The table below lists the lattice parameter a and band gap of 11 crystals of space group I4/mcm that contain oxygen, calculated at the r2SCAN level with VASP 6.6.1. The mean atomic mass is derived from the formula, not from the calculations.

| crystal | a (Å) | mean atomic mass (u) | band gap (eV) |
|---|---|---|---|
| SrTaO3 | 5.70 | 63.31 | 0.00 |
| Tl3SeO4F | 7.55 | 86.12 | 3.33 |
| BaZrO3 | 5.95 | 55.31 | 3.73 |
| CaMoO3 | 5.48 | 36.80 | 0.00 |
| HfPbO3 | 5.77 | 86.74 | 2.68 |
| SrMoO3 | 5.62 | 46.31 | 0.00 |
| SrRuO3 | 5.52 | 47.34 | 0.00 |
| SrHfO3 | 5.73 | 62.82 | 4.65 |
| EuTiO3 | 5.47 | 49.56 | 0.00 |
| YScO3 | 5.59 | 36.37 | 3.44 |
| SrSnO3 | 5.69 | 50.87 | 2.49 |

The data suggest that the band gap is generally larger for crystals with a larger lattice parameter a. This does not hold for every pair. SrTaO3 has the larger lattice parameter a (5.70 Å against 5.59 Å for YScO3), yet its band gap is smaller: 0.00 eV against 3.44 eV.